We ran PBE calculations in VASP 6.6.1 for 9 boron vacancies. The table shows the resulting outward shift of the neighbours and density of states near the Fermi level.

| crystal | crystal structure | defect | mean outward shift of neighbours (Å) | DOS within 0.4 eV of the Fermi level (states/eV per atom) |
|---|---|---|---|---|
| OsB2 | Pmmn | B vacancy, cell of 23 atoms | -0.07 | 0.19 |
| MoB2 | P6_3/mmc | B vacancy (site 3 of 3), cell of 47 atoms | -0.07 | 0.30 |
| CrWB8 | C2/m | B vacancy (site 3 of 4), cell of 29 atoms | -0.01 | 0.25 |
| TaB2 | P6/mmm | B vacancy, +0.75% biaxial strain in the (0001) plane, cell of 23 atoms | -0.01 | 0.27 |
| Ni2B | I4/mcm | B vacancy, cell of 23 atoms | 0.00 | 0.75 |
| TiB2 | P6/mmm | B vacancy, cell of 23 atoms | 0.03 | 0.27 |
| TaWB2 | R-3m | B vacancy, cell of 27 atoms | 0.05 | 0.28 |
| GaB5PN5 | P3m1 | B vacancy (site 1 of 5), cell of 47 atoms | 0.09 | 0.04 |
| Be2B | antifluorite | B vacancy, cell of 47 atoms | 0.13 | 0.24 |

The table shows no clear link between outward shift of the neighbours and density of states near the Fermi level. The highest density of states near the Fermi level in the table belongs to the B vacancy in Ni2B, at 0.75 states/eV per atom. The lowest belongs to the B vacancy in GaB5PN5, at 0.04 states/eV per atom.